Calculated formation energy and volume per atom for crystals of space group I4/mmm that contain indium

For 11 crystals of space group I4/mmm that contain indium the calculated formation energy and volume per atom are given below. The calculations used PET-OMat-S and were run in UPET.

| crystal | formation energy (eV/atom) | volume per atom (Å³) |
|---|---|---|
| InPd4Sn2Sb | −0.254 | 21.08 |
| Y2ScInN4 | −1.270 | 13.63 |
| GaIn2N3 | 0.222 | 12.11 |
| Al2InN3 | −0.543 | 10.20 |
| InCu4Sn2Sb | 0.195 | 20.13 |
| Nb8In | 0.029 | 18.76 |
| InAg4Sn2Sb | 0.161 | 24.73 |
| Cs2InBiBr4Cl2 | −1.419 | 41.40 |
| InCuPd2 | −0.412 | 15.68 |
| InAu4Sn2Sb | −0.125 | 23.86 |
| InPd3 | −0.459 | 16.45 |

Across these crystals, the formation energy does not follow the volume per atom in any obvious way. The volume per atom is largest for Cs2InBiBr4Cl2, with 41.40 Å³, and smallest for Al2InN3, with 10.20 Å³.